Calculations with GPAW at the LDA level have now been completed for 9 crystals of space group Pm-3m that contain oxygen, and the table gives their formation energy, lattice parameter a and density. As for the mean atomic mass, it is given by the formula rather than computed.

```
crystal  formation energy (eV/atom)  mean atomic mass (u)   a (Å)  density (g/cm³)
Ba3PbO                       -1.548                   127  5.3720            6.803
Y4O                          -1.283                    74  4.8138            5.532
SrCd3O4                      -1.666                    61  4.7435            7.606
Ca3PbO                       -1.801                    69  4.7371            5.365
Lu4O                         -1.224                   143  4.6529           11.801
Ca3ZnO4                      -2.813                    31  4.6093            4.233
CaZn3O4                      -1.927                    38  4.3496            6.058
Mg3SiO                       -1.157                    23  4.1413            2.736
Ti4O                         -1.295                    41  4.0707            5.107
```

As a rule, a higher mean atomic mass goes along with a larger lattice parameter a in this table. The trend does not hold for Lu4O and Y4O. Although Lu4O has the higher mean atomic mass (143 u against 74 u), its lattice parameter a is smaller: 4.6529 Å against 4.8138 Å.

Ti4O and Ca3ZnO4 also go against the tendency. Although the mean atomic mass of Ti4O is higher (41 u against 31 u), its lattice parameter a of 4.0707 Å is smaller than the 4.6093 Å found for Ca3ZnO4. At 5.3720 Å, the lattice parameter a of Ba3PbO is the largest in the set, while Ti4O comes lowest with 4.0707 Å.